The table below lists the distance to the site's neighbours, maximum gap near the Fermi level and change in volume per atom of 7 chlorine-doped crystals. All values were calculated with PBE in Quantum ESPRESSO 7.5.

```
crystal	crystal structure	defect	mean distance to neighbours (Å)	max. gap near the Fermi level (eV)	change in volume (%)
Y2SiGeO7	Cm	Cl-doped, cell of 33 atoms	2.547	1.8	2.594
Pb2SeS	R-3m	Cl-doped, cell of 28 atoms	3.187	0.5	1.273
Al2CS	R3m	Cl-doped, cell of 28 atoms	2.555	0.8	0.497
Ta2O5	Cmmm	Cl-doped, cell of 28 atoms	2.476	2.4	2.985
Cd4SeS3	P-43m	Cl-doped, cell of 32 atoms	2.845	0.8	2.045
Nb2O5	Pbam	Cl-doped, cell of 28 atoms	2.327	2.5	3.563
CdBiS2Br	C2/m	Cl-doped, cell of 30 atoms	2.915	1.6	1.716
```

The maximum gap near the Fermi level mostly follows the change in volume per atom, so that a larger change in volume per atom tends to come with a larger maximum gap near the Fermi level. One exception is Cl-doped Pb2SeS compared with Cl-doped Al2CS: its change in volume per atom is larger, 1.273 % against 0.497 %, but its maximum gap near the Fermi level of 0.5 eV is smaller than the 0.8 eV of Cl-doped Al2CS. Among the crystals, 4 contain sulfur. Their mean maximum gap near the Fermi level is 0.9 eV, compared with 2.2 eV for the remaining ones. The maximum gap near the Fermi level ranges from 0.5 eV for Cl-doped Pb2SeS to 2.5 eV for Cl-doped Nb2O5.